In the table, 11 films with (11-20) faces are listed together with their mean nearest-neighbour distance and surface energy, obtained from SevenNet-0 calculations performed in SevenNet.

```
crystal           crystal structure    film  mean nearest-neighbour distance (Å)  surface energy (J/m²)
LiOsO3(11-20)                   R3c   5.0 Å                               1.8827                   0.90
Au2PtIr(11-20)                P-6m2   8.3 Å                               2.6580                   1.48
CoCuSi4(11-20)                 R-3m   3.8 Å                               2.2701                   1.01
LuYO3(11-20)                   P3m1   5.4 Å                               2.1453                   1.50
TiAlO3(11-20)                   R-3   7.4 Å                               1.8621                   1.21
TaNbN(11-20)                   P3m1   6.2 Å                               2.0935                   2.14
AlGaIn3P5(11-20)                R3m   6.1 Å                               2.4320                   0.57
Al2CS(11-20)                    R3m  10.4 Å                               2.0099                   0.88
Zn5Te4Se(11-20)                 R3m   6.4 Å                               2.5674                   0.23
MgZn2Te3(11-20)                P3m1   8.7 Å                               2.6565                   0.24
Nb2Al(11-20)               P6_3/mmc   7.0 Å                               2.7099                   2.09
```

For the crystals listed here, the mean nearest-neighbour distance and the surface energy appear to be unrelated. The mean nearest-neighbour distance hardly distinguishes Au2PtIr(11-20) from MgZn2Te3(11-20), at 2.6580 Å and 2.6565 Å, whereas their surface energies differ markedly, 1.48 J/m² against 0.24 J/m². Of the crystals listed, Nb2Al(11-20) has the largest mean nearest-neighbour distance, 2.7099 Å, and TiAlO3(11-20) has the smallest mean nearest-neighbour distance, 1.8621 Å.